A survey of surface energy and mean nearest-neighbour distance in films with (111) faces that contain gold

The 11 films with (111) faces that contain gold in the table below are compared by their surface energy and mean nearest-neighbour distance. Every entry is a calculated value, obtained with EAM as implemented in LAMMPS.

```
crystal     crystal structure    film  surface energy (J/m²)  mean nearest-neighbour distance (Å)
Co3Au(111)         Cu3Au type   8.4 Å                    1.6                                 2.55
Cu3Au(111)         Cu3Au type   8.8 Å                    1.3                                 2.57
CuAu3(111)         Cu3Au type   9.2 Å                    1.3                                 2.69
AuPt3(111)         Cu3Au type   9.3 Å                    1.7                                 2.70
NiAu3(111)         Cu3Au type  11.5 Å                    1.0                                 2.72
AuPd3(111)         Cu3Au type   6.8 Å                    1.4                                 2.73
Ag3Au(111)         Cu3Au type   4.7 Å                    0.9                                 2.76
Au3Pd(111)         Cu3Au type   7.1 Å                    1.1                                 2.78
Au3Pt(111)         Cu3Au type   7.0 Å                    0.6                                 2.80
AgAu3(111)         Cu3Au type   7.0 Å                    0.9                                 2.80
Au(111)                   fcc  12.0 Å                    0.8                                 2.82
```

The table points to an inverse tendency: the surface energy mostly declines as the mean nearest-neighbour distance grows. One departure from the rule concerns AuPt3(111) and Cu3Au(111). Although AuPt3(111) has the larger mean nearest-neighbour distance (2.70 Å, compared with 2.57 Å), its surface energy of 1.7 J/m² is higher than the 1.3 J/m² of Cu3Au(111). The spread in mean nearest-neighbour distance is bounded by Co3Au(111), at 2.55 Å, and Au(111), at 2.82 Å.